Below are the Fermi velocities for 16 crystals that contain cobalt, calculated with LDA as implemented in FLEUR MaX-R8.1. Before these calculations, all structures had been relaxed with PBEsol. Unlike the other columns, the mean atomic mass is simply worked out from the formula.

| crystal | mean Fermi velocity (×10⁵ m/s) | mean atomic mass (u) |
|---|---|---|
| TaCo2Ru (P4/mmm) | 3.248 | 99.97 |
| CoCu2Pt (Pmmm) | 2.496 | 95.28 |
| CoTe (NiAs type) | 3.902 | 93.27 |
| TaCo3 (Cu3Au type) | 2.564 | 89.44 |
| MnCoSb (half-Heusler) | 1.631 | 78.54 |
| Al2CoIr (Heusler) | 3.521 | 76.28 |
| Co3Mo (Cu3Au type) | 2.300 | 68.19 |
| CoNiCu2 (Pmmm) | 2.373 | 61.18 |
| FeCo (WC type) | 2.598 | 57.39 |
| FeCo2Si (Heusler) | 2.103 | 50.45 |
| CoPdO2 (R-3m) | 5.127 | 49.34 |
| BeGaCo2 (Heusler) | 4.062 | 49.15 |
| AlCoNi (P3m1) | 2.094 | 48.20 |
| CoSi (rock salt) | 4.398 | 43.51 |
| AlCo (P4/nmm) | 2.106 | 42.96 |
| CoB (NiAs type) | 5.383 | 34.87 |

Of all the entries, CoB shows the highest Fermi velocity (5.383 ×10⁵ m/s) and MnCoSb the lowest (1.631 ×10⁵ m/s). There is no obvious connection between the mean atomic mass and the Fermi velocity across these crystals. Despite a very similar mean atomic mass, 49.15 u and 48.20 u, the Fermi velocity of BeGaCo2 (4.062 ×10⁵ m/s) is clearly different from that of AlCoNi (2.094 ×10⁵ m/s).